### Table of minimum direct gaps for crystals that contain potassium

Calculations with HSE06@PBE in GPAW were carried out for 18 crystals that contain potassium, and the resulting minimum direct gaps are collected below. Relaxation of the structures had been carried out beforehand with PBE. The column of mean atomic mass is derived from the chemical formula alone.

| crystal | mean atomic mass (u) | minimum direct gap (eV) |
|---|---|---|
| KLiSO4 (P6_3) | 20.3 | 7.18 |
| K2CaC2O6 (R-3m) | 21.7 | 6.15 |
| K3NbO8 (I-42m) | 28.2 | 5.23 |
| K2NaYF6 (Fm-3m) | 30.4 | 8.43 |
| KGaF4 (I-4m2) | 30.8 | 7.51 |
| KAs4ClO6 (P6/mmm) | 39.2 | 4.48 |
| KYO2 (R-3m) | 40.0 | 5.70 |
| KLaZr2O6 (Amm2) | 45.6 | 5.61 |
| KSrLaTeO6 (F-43m) | 48.9 | 5.15 |
| K2HfCl6 (Fm-3m) | 52.2 | 5.65 |
| KNa2Se3 (Amm2) | 53.7 | 1.84 |
| K2PtC2 (P-3m1) | 59.5 | 1.70 |
| K2SnBr6 (Fm-3m) | 75.1 | 2.21 |
| K6CdTe4 (P6_3mc) | 77.9 | 2.31 |
| KInSe2 (I-42d) | 78.0 | 2.12 |
| K2Au2GeSe4 (Fddd) | 95.6 | 1.98 |
| KAu2Br3 (Cmcm) | 112.1 | 3.51 |
| K2PtI6 (Fm-3m) | 115.0 | 1.15 |

For K2NaYF6, a minimum direct gap of 8.43 eV is obtained, the largest in the table. The smallest, 1.15 eV, is obtained for K2PtI6. On the whole, the minimum direct gap is smaller where the mean atomic mass is higher, although the tendency is not strict.

The tendency does not hold for KAu2Br3 compared with KNa2Se3. With mean atomic mass values of 112.1 u and 53.7 u, their minimum direct gaps are 3.51 eV and 1.84 eV, so the minimum direct gap of KAu2Br3 is larger. A mean minimum direct gap of 1.98 eV is obtained for the 3 crystals that contain selenium, compared with 4.80 eV for the rest.